# Table of band gap and mean nearest-neighbour distance for crystals that contain aluminium

The table below gives the band gap and mean nearest-neighbour distance of 7 crystals that contain aluminium, as calculated with LDA in GPAW 26.7.0. The values of mean atomic mass are taken from the formula of each crystal and were not calculated.

\begin{tabular}{lrrrr}
\hline
crystal & structure & band gap (eV) & mean nearest-neighbour distance (Å) & mean atomic mass (u) \\
\hline
AlMo6Ge & Pm-3 & 0.0 & 2.51 & 84 \\
Al3BP4 & Cc & 0.9 & 2.15 & 27 \\
AlIn3P4 & I-42m & 1.2 & 2.42 & 62 \\
Al2BSb3 & P3m1 & 0.0 & 2.44 & 72 \\
Al3Pt & Cu3Au type & 0.0 & 2.74 & 69 \\
Al5Ni4Cu & P4/m & 0.0 & 2.46 & 43 \\
AlSiTe & R-3m & 0.7 & 2.48 & 61 \\
\hline
\end{tabular}

The values of mean nearest-neighbour distance lie between 2.15 Å, found for Al3BP4, and 2.74 Å, found for Al3Pt. The mean nearest-neighbour distance generally decreases as the band gap increases. Where the band gap is larger, the mean nearest-neighbour distance is for the most part smaller. An exception is found in AlSiTe and Al2BSb3. The band gap of AlSiTe is larger (0.7 eV against 0.0 eV), but its mean nearest-neighbour distance, at 2.48 Å, is larger than that of Al2BSb3, at 2.44 Å.